Crystals that contain oxygen: elastic constant C13 and effective electron mass

The table lists the elastic constant C13 and effective electron mass of 11 crystals that contain oxygen, calculated with PBEsol in Quantum ESPRESSO 7.5.

| crystal | structure | C13 (GPa) | electron mass (mₑ) |
|---|---|---|---|
| RbClO4 | P4_2/nmc | 5.3 | 0.591 |
| NiSb2O6 | P-31m | 83.1 | 0.262 |
| KRhO2 | R-3m | 72.4 | 1.009 |
| MgZn5O6 | P31m | 108.4 | 0.190 |
| Rb3TaO8 | I-42m | 15.4 | 1.314 |
| ZrHfO4 | I4_1/a | 71.1 | 0.835 |
| ZrHfTiGeO8 | I-4 | 128.6 | 2.420 |
| WO3 | P6/mmm | 32.1 | 0.247 |
| LiInO2 | P4_12_12 | 53.4 | 0.335 |
| MgGeO2 | R-3m | 95.9 | 0.506 |
| CaSeO4 | I4_1/a | 51.3 | 0.547 |

The effective electron mass does not follow the elastic constant C13 in any clear way here. ZrHfTiGeO8 has the highest elastic constant C13 (128.6 GPa), while RbClO4 has the lowest elastic constant C13 (5.3 GPa).